## Computed electron affinity and minimum direct gap for sheets that contain lead

The table below lists the electron affinity and minimum direct gap of 8 sheets that contain lead. I calculated all values with LDA in Quantum ESPRESSO 7.5. I did not relax the structures again, as this had been done beforehand with rev-vdW-DF2.

```
crystal,form,electron affinity (eV),minimum direct gap (eV)
PbIF,2 layers,4.70,1.901
PbHClO,2 layers,3.42,2.784
PbI2,4 layers,4.24,2.173
GePbO2,2 layers,2.88,2.486
PbSe,4 layers,3.91,0.819
CdPbBr4,2 layers,4.41,2.905
PbO,single layer,2.33,2.570
SnPbO2,4 layers,4.14,1.619
```

No clear tendency links the minimum direct gap to the electron affinity among these crystals. I find the largest minimum direct gap for CdPbBr4 (2.905 eV) and the smallest for PbSe (0.819 eV).